Calculations with PET-OMat-S in UPET 0.3.1 were carried out for 10 carbon vacancies. The resulting maximum shift of a host atom and outward shift of the neighbours are summarized in the table.

```
crystal    crystal structure                                                     defect  max. shift of a host atom (Å)  mean outward shift of neighbours (Å)
WMoC2                   Pmm2         C vacancy (next to 4 Mo and 2 W), cell of 31 atoms                          0.029                                   0.0
ScAl3C3             P6_3/mmc                  C vacancy (5-fold site), cell of 41 atoms                          0.088                                   0.0
HfSiC2                   R3m        C vacancy (next to 3 Hf and 1 Si), cell of 27 atoms                          0.108                                  -0.1
HfTaNbC3                I4mm  C vacancy (next to 1 Hf, 1 Nb and 4 Ta), cell of 29 atoms                          0.116                                   0.1
YNi2B2C               I4/mmm                                C vacancy, cell of 29 atoms                          0.125                                   0.1
Si6GeC5                   R3                  C vacancy (site 3 of 3), cell of 23 atoms                          0.153                                  -0.1
ZrHfAl4C5                R3m                  C vacancy (site 1 of 5), cell of 32 atoms                          0.180                                   0.1
Si3GeC2                 Pmm2                  C vacancy (site 2 of 3), cell of 23 atoms                          0.371                                  -0.2
SiSnC2                  P3m1        C vacancy (next to 3 Si and 1 Sn), cell of 31 atoms                          0.474                                   0.3
Si4GeC                  P3m1                                C vacancy, cell of 23 atoms                          1.347                                  -0.2
```

Within this set, the maximum shift of a host atom cannot be inferred from the outward shift of the neighbours, as no clear trend connects the two. For the remaining crystals the mean maximum shift of a host atom is 0.160 Å, whereas for the 3 crystals that contain germanium it is 0.624 Å. The largest maximum shift of a host atom in the table is found for the C vacancy in Si4GeC (1.347 Å), and the smallest maximum shift of a host atom for the C vacancy in WMoC2 (0.029 Å).